## Elastic constant C12 and mean nearest-neighbour distance for a set of crystals of space group P-3m1

We calculated the elastic constant C12 and mean nearest-neighbour distance of 17 crystals of space group P-3m1 with PET-MAD-S 1.6. The calculations used UPET 0.3.1. The table gives the results.

| crystal | C12 (GPa) | mean nearest-neighbour distance (Å) |
|---|---|---|
| SiC5 | 132 | 1.5844 |
| HfMo3N4 | 184 | 2.1954 |
| HfTa5C6 | 136 | 2.2366 |
| Hf2TaC3 | 117 | 2.2723 |
| SrCa2F6 | 54 | 2.3599 |
| ZnIr2Si2 | 145 | 2.4039 |
| Al2CdCu | 36 | 2.5035 |
| NbAl2Ru3 | 126 | 2.6097 |
| Cu9Au2Pt | 98 | 2.6103 |
| Cd3P2 | 74 | 2.6782 |
| YCd2Ge2 | 37 | 2.7548 |
| CdPb2S3 | 47 | 2.8853 |
| InAu3Bi4 | 59 | 2.9388 |
| SrCaCd4Sb4 | 28 | 2.9649 |
| K2AgBr3 | 20 | 3.1080 |
| CaPb2Sb2 | 49 | 3.1961 |
| BaCa2Sb2 | 22 | 3.2441 |

The mean nearest-neighbour distance ranges from 1.5844 Å for SiC5 to 3.2441 Å for BaCa2Sb2. In most cases, a higher elastic constant C12 goes with a smaller mean nearest-neighbour distance. An exception is InAu3Bi4. Its elastic constant C12 of 59 GPa is higher than the 36 GPa of Al2CdCu. Its mean nearest-neighbour distance of 2.9388 Å is larger than the 2.5035 Å of Al2CdCu. Likewise, NbAl2Ru3 has a higher elastic constant C12 than SrCa2F6 (126 GPa vs. 54 GPa) but a larger mean nearest-neighbour distance (2.6097 Å vs. 2.3599 Å).